Bulk modulus, elastic constant C11 and longitudinal speed of sound for a set of crystals of space group R3

The bulk modulus, elastic constant C11 and longitudinal speed of sound given below were computed for 9 crystals of space group R3 at the MACE-MPA-0 level, with MACE 0.3.16 used for all runs.

```
crystal    bulk modulus (GPa)  C11 (GPa)  longitudinal speed of sound (km/s)
Nb2GeO6                 53.71     131.41                               4.580
Ni4Sb3S5                92.29     138.59                               4.981
LaSc2TiO6              134.48     221.07                               6.415
Sc2TiBiO6              136.60     225.70                               5.923
Mg2NbGeO6              134.46     249.04                               6.849
NaTa2AgO6              135.59     254.64                               5.387
Gd2AlGaO6              158.27     259.06                               5.830
VAlNi2O6               193.43     331.20                               7.783
InCuSi2O6              165.45     358.90                               6.920
```

In terms of elastic constant C11, InCuSi2O6 comes out on top with 358.90 GPa, and Nb2GeO6 at the bottom with 131.41 GPa. A higher elastic constant C11 mostly goes together with a higher bulk modulus in this table. A counterexample is given by Mg2NbGeO6 and LaSc2TiO6. Although Mg2NbGeO6 has the higher elastic constant C11 (249.04 GPa against 221.07 GPa), a lower bulk modulus is obtained for it (134.46 GPa against 134.48 GPa).